Calculations with HSE06@PBE in GPAW gave the minimum direct gap, electron affinity and ionisation energy for 13 films that contain sulfur, which are tabulated below. Structural relaxation had been performed beforehand with PBEsol.

| crystal | crystal structure | film | minimum direct gap (eV) | electron affinity (eV) | ionisation energy (eV) |
|---|---|---|---|---|---|
| CaCdS2O8(010) | Amm2 | 3.5 Å | 5.1 | 3.5 | 8.62 |
| LiInS2(11-20) | R3m | 3.8 Å | 4.2 | 3.1 | 7.08 |
| LiZnPS4(100) | I-4 | 11.4 Å | 3.9 | 3.2 | 7.01 |
| CdZnS2(11-20) | R3m | 3.9 Å | 3.4 | 3.4 | 6.80 |
| BaPbS2(11-20) | R-3m | 4.3 Å | 3.2 | 1.5 | 4.69 |
| MgCd2S3(11-20) | P3m1 | 6.1 Å | 3.1 | 3.5 | 6.67 |
| BaSrS2(110) | – | 8 Å, Ba at the surface | 3.0 | 1.2 | 4.22 |
| Zn2CdSeS2(100) | Imm2 | 5.9 Å | 2.9 | 3.5 | 6.46 |
| CdS(11-20) | wurtzite | 8.2 Å | 2.8 | 4.0 | 6.78 |
| Na2In3AgS6(010) | C2/m | 17.0 Å | 2.2 | 3.4 | 5.59 |
| Mg2ZnS3(11-20) | P-3m1 | 9.1 Å | 2.0 | 3.6 | 5.70 |
| In2SeS(100) | Pmn2_1 | 4.0 Å | 2.0 | 3.9 | 5.83 |
| KBiS2(11-20) | – | 10 Å, K at the surface | 1.8 | 3.0 | 4.79 |

- The largest minimum direct gap in the table was found for CaCdS2O8(010), at 5.1 eV, and the smallest for KBiS2(11-20), at 1.8 eV.
- In general, a larger minimum direct gap went together with a higher ionisation energy, although not in every case.
- The tendency did not hold for BaSrS2(110) compared with In2SeS(100): with a larger minimum direct gap (3.0 eV against 2.0 eV), BaSrS2(110) had a lower ionisation energy, 4.22 eV against 5.83 eV.